For 20 crystals of space group P3m1 I calculated the band gaps with RPBE, using GPAW. The results are in the table below. I used structures that had already been relaxed with PBEsol. The mean atomic mass is not a calculated result. It follows from the formula.

```
crystal     mean atomic mass (u)  band gap (eV)
GaIn2SbP2                     81          0.000
InAlN2                        42          1.004
Cu2AsBr                       70          0.000
ScGaAs2                       66          0.912
AlIn2As3                      80          0.372
Si2GeSnO8                     31          3.136
AlGa2Sb2P                     73          0.000
Sn2PbTe2Se                   130          0.176
Si2GeSn                       62          0.000
ScGaN2                        36          2.573
TiAlInP3                      47          0.000
Hg2SeS                       128          0.000
Ga2InAsP2                     65          0.872
AlIn2N3                       50          0.381
AlGaInP3                      51          1.283
LaAgTeO                       98          0.000
AlGa2AsP2                     51          1.431
ScGaSb2                       90          0.528
ScGaP2                        44          1.125
AuBiSe2                      141          0.000
```

I find a steady drop in band gap along ScGaN2 2.573 eV, ScGaP2 1.125 eV, ScGaAs2 0.912 eV, ScGaSb2 0.528 eV, as one element moves down its group. On the whole, band gap falls as mean atomic mass rises in this table, with some exceptions. ScGaSb2 does not fit the trend. Compared with TiAlInP3, its mean atomic mass is higher (90 u against 47 u), while its band gap is larger (0.528 eV against 0.000 eV).